For each of 11 point defects in crystals that contain bromine, the table gives the outward shift of the neighbours and defect formation energy as calculated with rev-vdW-DF2 in VASP.

```
crystal    crystal structure                                                                  defect  mean outward shift of neighbours (Å)  defect formation energy (eV)
CrBrO                   Pmmn                                             O vacancy, cell of 23 atoms                                 −0.01                           4.9
CdPbBr4                 P2/m                                            Pb vacancy, cell of 23 atoms                                 −0.04                           4.1
BiBrO                 P4/nmm                                            Br vacancy, cell of 23 atoms                                 −0.01                           3.2
SnBr2                   Pnma                              Br vacancy (1-fold site), cell of 23 atoms                                  0.71                           3.0
Ru2Br3Cl3               Amm2                              Br vacancy (site 2 of 2), cell of 31 atoms                                  0.12                           2.4
Ge3I4Br2               P-3m1                             Ge vacancy (next to 6 Br), cell of 35 atoms                                  0.06                           2.3
PtPBr                   P3m1                                     Br-on-Pt antisite, cell of 27 atoms                                  0.55                           1.0
PbBr2                 P6_3mc                                            Pb vacancy, cell of 23 atoms                                  0.02                           0.7
NiIBr                    R3m                                      I-on-Br antisite, cell of 24 atoms                                  0.04                           0.3
FeBr3                    R-3                                            Fe vacancy, cell of 31 atoms                                  0.12                           0.2
RuBr3               P6_3/mcm  Ru vacancy, +1.2% biaxial strain in the (0001) plane, cell of 23 atoms                                 −0.07                          −0.9
```

I see no clear connection between the defect formation energy and the outward shift of the neighbours of these crystals. The defects carry no charge, and each energy is for exchange of atoms with the pure elements.